The table below lists the c-axis thermal expansion coefficient at 300 K, minimum optical phonon frequency, longitudinal speed of sound and heat capacity at 300 K of 11 crystals that contain tin. I calculated all values with PET-OMAD-S in UPET.

| crystal | c-axis thermal expansion coefficient at 300 K (×10⁻⁶/K) | min. optical phonon at Γ (cm⁻¹) | longitudinal speed of sound (km/s) | isobaric heat capacity at 300 K (J/(K·mol of atoms)) |
|---|---|---|---|---|
| SnC (wurtzite) | 6.3 | 90 | 5.8 | 19 |
| Si2Sn (P3m1) | 2.7 | 45 | 5.2 | 22 |
| SiSn (P-6m2) | 4.4 | 45 | 4.6 | 23 |
| SiSn (P3m1) | 6.6 | 42 | 4.6 | 22 |
| Cd2SnS3 (P-3m1) | 45.0 | 66 | 4.3 | 25 |
| HfSnSe (P4/nmm) | 5.7 | 76 | 4.2 | 24 |
| Cd3SnSe4 (P4/mmm) | 17.5 | 29 | 3.8 | 25 |
| SrGaSnH (P3m1) | 24.9 | 107 | 3.8 | 21 |
| K2HgSnTe4 (I-42m) | 31.0 | 27 | 2.3 | 25 |
| Rb2HgSnTe4 (I-42m) | 45.3 | 25 | 2.2 | 26 |
| Cs2HgSnTe4 (I-42m) | 20.6 | 31 | 2.1 | 26 |

The c-axis thermal expansion coefficient at 300 K and the longitudinal speed of sound largely move against each other: the larger the one, the lower the other, as a rule. The tendency does not hold for Cd2SnS3 compared with Cs2HgSnTe4. Although the c-axis thermal expansion coefficient at 300 K of Cd2SnS3 is larger (45.0 ×10⁻⁶/K against 20.6 ×10⁻⁶/K), its longitudinal speed of sound, 4.3 km/s, is higher than the 2.1 km/s of Cs2HgSnTe4. Rb2HgSnTe4 has the largest c-axis thermal expansion coefficient at 300 K here (45.3 ×10⁻⁶/K), while Si2Sn sits at the other end with 2.7 ×10⁻⁶/K.